Calculated densities of states near the Fermi level for 9 crystals of space group Amm2 are given in the table. The calculations used PBE as implemented in FLEUR. The mean atomic mass requires no calculation beyond the formula itself.

| crystal | mean atomic mass (u) | DOS within 0.2 eV of the Fermi level (states/eV per atom) |
|---|---|---|
| Zn3AlPt3Pb | 126.9 | 0.29 |
| Zn3AlPt3Sn | 115.9 | 0.30 |
| NiPtGe | 108.8 | 0.28 |
| Ni2AuSn | 108.3 | 0.70 |
| W2MoSiC2 | 86.0 | 0.43 |
| Cu5AgSn2 | 82.9 | 0.27 |
| Ti3NiPd2Ge3 | 70.3 | 0.56 |
| Ti2Co3Mo3 | 70.0 | 1.36 |
| HfTiSi4 | 56.4 | 0.24 |

The mean atomic mass and the density of states near the Fermi level vary largely independently of each other in these data. For Ti3NiPd2Ge3 the mean atomic mass is 70.3 u, and for Ti2Co3Mo3 it is 70.0 u, so the two are close. Their densities of states near the Fermi level, however, are 0.56 states/eV per atom and 1.36 states/eV per atom. HfTiSi4 shows the lowest density of states near the Fermi level (0.24 states/eV per atom), and Ti2Co3Mo3 the highest (1.36 states/eV per atom). A mean density of states near the Fermi level of 0.72 states/eV per atom is found for the 3 crystals that contain titanium, compared with 0.38 states/eV per atom for the remainder.